**Computed minimum direct gaps for crystals that contain gallium**

These are calculated values, not measured ones: minimum direct gaps for 11 crystals that contain gallium, computed with HSE06@PBE using GPAW 26.7.0. The crystal structures were relaxed with rVV10 beforehand, and these calculations use those geometries. The mean atomic mass is given by the composition, so it does not come out of the calculations.

```
crystal    structure  mean atomic mass (u)  minimum direct gap (eV)
Ga4TeSe3        P3m1                  80.4                      0.8
Ga4TeSeS2       P3m1                  68.7                      0.9
GaAsP2Se6         R3                  68.0                      1.4
AlGaB2As4       Pmm2                  52.3                      1.8
GaP         P6_3/mmc                  50.3                      1.5
GaN         P6_3/mmc                  41.9                      2.7
Ga2Ge2O5       P-3m1                  40.5                      1.7
Ga2B2AsN3       Pmm2                  34.8                      1.9
AlGa2B2N5       Imm2                  25.8                      4.2
GaB3P2N2        Pmm2                  24.0                      2.3
AlGaB2N4        Pmm2                  21.8                      3.8
```

Of all entries, AlGa2B2N5 has the largest minimum direct gap (4.2 eV), while the minimum direct gap of Ga4TeSe3 is smallest (0.8 eV). There is a tendency for the mean atomic mass to be lower where the minimum direct gap is larger. Compare GaN with Ga2B2AsN3: at 2.7 eV against 1.9 eV, the minimum direct gap of GaN is larger, while its mean atomic mass of 41.9 u is higher than the 34.8 u of Ga2B2AsN3.